The following data cover 17 crystals that contain cadmium. Their volume per atom, effective hole mass and effective electron mass were calculated with PBE, using CP2K 2026.2.

```json
[
  {"crystal": "Cd2SeS (Cm)", "volume per atom (Å³)": 28.08, "hole mass (mₑ)": 0.2, "electron mass (mₑ)": 0.1},
  {"crystal": "CdPbS2 (P3m1)", "volume per atom (Å³)": 31.09, "hole mass (mₑ)": 0.8, "electron mass (mₑ)": 0.4},
  {"crystal": "MgCd2SnS4 (Pmm2)", "volume per atom (Å³)": 29.75, "hole mass (mₑ)": 0.9, "electron mass (mₑ)": 0.4},
  {"crystal": "Zn3Cd2HgS6 (P3m1)", "volume per atom (Å³)": 23.37, "hole mass (mₑ)": 0.4, "electron mass (mₑ)": 0.1},
  {"crystal": "Sr3CdPtO6 (R-3c)", "volume per atom (Å³)": 14.88, "hole mass (mₑ)": 1.8, "electron mass (mₑ)": 0.4},
  {"crystal": "TiCdSbN (P3m1)", "volume per atom (Å³)": 23.63, "hole mass (mₑ)": 1.0, "electron mass (mₑ)": 0.5},
  {"crystal": "CdSn5O6 (Cm)", "volume per atom (Å³)": 19.01, "hole mass (mₑ)": 1.4, "electron mass (mₑ)": 0.6},
  {"crystal": "MgCd2Te2Se (Cm)", "volume per atom (Å³)": 33.59, "hole mass (mₑ)": 0.2, "electron mass (mₑ)": 0.1},
  {"crystal": "ZnCdTe2 (P-4m2)", "volume per atom (Å³)": 32.98, "hole mass (mₑ)": 0.1, "electron mass (mₑ)": 0.1},
  {"crystal": "MgCd5Te5Se (Cm)", "volume per atom (Å³)": 35.34, "hole mass (mₑ)": 0.2, "electron mass (mₑ)": 0.1},
  {"crystal": "Cd2SeSO8 (C2/m)", "volume per atom (Å³)": 14.63, "hole mass (mₑ)": 1.8, "electron mass (mₑ)": 0.4},
  {"crystal": "Zn3Cd2SeS4 (R3m)", "volume per atom (Å³)": 23.23, "hole mass (mₑ)": 0.4, "electron mass (mₑ)": 0.1},
  {"crystal": "CdGeP2 (I-42d)", "volume per atom (Å³)": 23.38, "hole mass (mₑ)": 0.1, "electron mass (mₑ)": 0.1},
  {"crystal": "MgCd7Se8 (P3m1)", "volume per atom (Å³)": 29.76, "hole mass (mₑ)": 0.2, "electron mass (mₑ)": 0.1},
  {"crystal": "CdSe (wurtzite)", "volume per atom (Å³)": 30.03, "hole mass (mₑ)": 0.2, "electron mass (mₑ)": 0.1},
  {"crystal": "CdCO3 (R-3c)", "volume per atom (Å³)": 12.13, "hole mass (mₑ)": 1.8, "electron mass (mₑ)": 0.6},
  {"crystal": "Zn6CdHgSe8 (Cm)", "volume per atom (Å³)": 25.39, "hole mass (mₑ)": 0.2, "electron mass (mₑ)": 0.1}
]
```

On the whole, a larger volume per atom goes with a smaller effective hole mass. One departure from the tendency involves CdPbS2 and CdGeP2. Although CdPbS2 has the larger volume per atom of the two, at 31.09 Å³ against 23.38 Å³, its effective hole mass of 0.8 mₑ is larger than the 0.1 mₑ of CdGeP2.